Below you'll find 13 nitrogen vacancies in crystals that contain nitrogen with their density of states near the Fermi level and defect formation energy. These are calculated values. The method was PBEsol, run in VASP 6.6.1.

```json
[
  {"crystal": "Zr3N2", "crystal structure": "R-3c", "defect": "N vacancy, cell of 29 atoms", "DOS within 0.4 eV of the Fermi level (states/eV per atom)": 0.6, "defect formation energy (eV)": 0.03},
  {"crystal": "W2MoN3", "crystal structure": "P-6m2", "defect": "N vacancy (next to 6 W), cell of 23 atoms", "DOS within 0.4 eV of the Fermi level (states/eV per atom)": 0.5, "defect formation energy (eV)": 0.56},
  {"crystal": "WMoN2", "crystal structure": "P3m1", "defect": "N vacancy (site 3 of 4), cell of 31 atoms", "DOS within 0.4 eV of the Fermi level (states/eV per atom)": 0.4, "defect formation energy (eV)": 1.56},
  {"crystal": "Ti2VCN2", "crystal structure": "P3m1", "defect": "N vacancy (next to 3 Ti and 3 V), cell of 23 atoms", "DOS within 0.4 eV of the Fermi level (states/eV per atom)": 0.4, "defect formation energy (eV)": 1.95},
  {"crystal": "NbN", "crystal structure": "WC type", "defect": "N vacancy, cell of 35 atoms", "DOS within 0.4 eV of the Fermi level (states/eV per atom)": 0.2, "defect formation energy (eV)": 2.05},
  {"crystal": "Ti4NbN5", "crystal structure": "C2/m", "defect": "N vacancy (next to 1 Nb and 5 Ti), cell of 29 atoms", "DOS within 0.4 eV of the Fermi level (states/eV per atom)": 0.4, "defect formation energy (eV)": 2.67},
  {"crystal": "ZrTi2N3", "crystal structure": "P2/m", "defect": "N vacancy (site 1 of 4), cell of 23 atoms", "DOS within 0.4 eV of the Fermi level (states/eV per atom)": 0.4, "defect formation energy (eV)": 3.09},
  {"crystal": "Ta3Nb5N8", "crystal structure": "Pm", "defect": "N vacancy (site 3 of 4), cell of 31 atoms", "DOS within 0.4 eV of the Fermi level (states/eV per atom)": 0.3, "defect formation energy (eV)": 3.11},
  {"crystal": "Ti4CN3", "crystal structure": "P-3m1", "defect": "N vacancy (site 2 of 2), cell of 31 atoms", "DOS within 0.4 eV of the Fermi level (states/eV per atom)": 0.3, "defect formation energy (eV)": 3.43},
  {"crystal": "HfTiN2", "crystal structure": "P4/mmm", "defect": "N vacancy (next to 4 Hf and 2 Ti), cell of 31 atoms", "DOS within 0.4 eV of the Fermi level (states/eV per atom)": 0.4, "defect formation energy (eV)": 3.66},
  {"crystal": "Hf4CN3", "crystal structure": "R-3m", "defect": "N vacancy (site 2 of 2), cell of 31 atoms", "DOS within 0.4 eV of the Fermi level (states/eV per atom)": 0.3, "defect formation energy (eV)": 3.70},
  {"crystal": "HfTiCN", "crystal structure": "I-4m2", "defect": "N vacancy (next to 4 Hf and 2 Ti), cell of 31 atoms", "DOS within 0.4 eV of the Fermi level (states/eV per atom)": 0.3, "defect formation energy (eV)": 3.71},
  {"crystal": "Sc3ZrN4", "crystal structure": "Pm-3m", "defect": "N vacancy (next to 4 Sc and 2 Zr), cell of 31 atoms", "DOS within 0.4 eV of the Fermi level (states/eV per atom)": 0.2, "defect formation energy (eV)": 4.13}
]
```

The N vacancy in Sc3ZrN4 comes out with the highest defect formation energy, 4.13 eV. At the other end is the N vacancy in Zr3N2, with 0.03 eV. Defect formation energy and density of states near the Fermi level mostly move in opposite directions. Where the defect formation energy is higher, the density of states near the Fermi level is usually lower.

Against this, the N vacancy in HfTiN2 has a higher defect formation energy than the N vacancy in NbN (3.66 eV against 2.05 eV). Its density of states near the Fermi level, 0.4 states/eV per atom, is higher than that of the N vacancy in NbN, 0.2 states/eV per atom. For the 3 crystals that contain hafnium, I get a mean defect formation energy of 3.69 eV. The remaining ones give 2.26 eV. All defects here are neutral, and the energies assume atoms are exchanged with the pure elements.